### Computed maximum zone-centre phonon frequency without LO shift, elastic constant C33 and formation energy for crystals that contain bromine

Listed here are 16 crystals that contain bromine together with their maximum zone-centre phonon frequency without LO shift, elastic constant C33 and formation energy, which were computed with SevenNet-l3i5+D3(BJ) using SevenNet.

```
crystal,"max. phonon at Γ, no LO shift (cm⁻¹)",C33 (GPa),formation energy (eV/atom)
Na2InH4BrO4 (P4/nmm),3558,45.25,-1.38
Zr2BrN2Cl (R3m),642,46.65,-1.85
LuScBr2O2 (P4mm),569,38.51,-3.00
Cd3Br4F2 (I4/mmm),451,89.98,-1.28
Zn2PBr (P3m1),348,54.57,-0.42
K2CdBr2F2 (P4/mmm),348,23.16,-2.11
Li3AgBr4 (R-3m),331,59.68,-1.42
RbLiBrCl (R3m),275,48.69,-1.87
RbLiIBr (R3m),233,33.13,-1.68
TiPbBr6 (P312),231,21.67,-1.27
GePbBr6 (P312),217,21.63,-0.84
ZrPbBr6 (P312),213,19.00,-1.43
SnPbBr6 (P312),203,19.50,-0.97
Ca2I3Br (P3m1),201,17.71,-2.02
Sn2I3Br (P3m1),145,15.49,-0.86
Sr2I3Br (P3m1),135,13.26,-2.09
```

The maximum zone-centre phonon frequency without LO shift and the elastic constant C33 tend to rise together: where the maximum zone-centre phonon frequency without LO shift is higher, the elastic constant C33 is mostly higher too. This is not without exceptions. Na2InH4BrO4, whose maximum zone-centre phonon frequency without LO shift of 3558 cm⁻¹ is higher than that of Li3AgBr4 (331 cm⁻¹), has an elastic constant C33 of 45.25 GPa, which is lower than the 59.68 GPa of Li3AgBr4.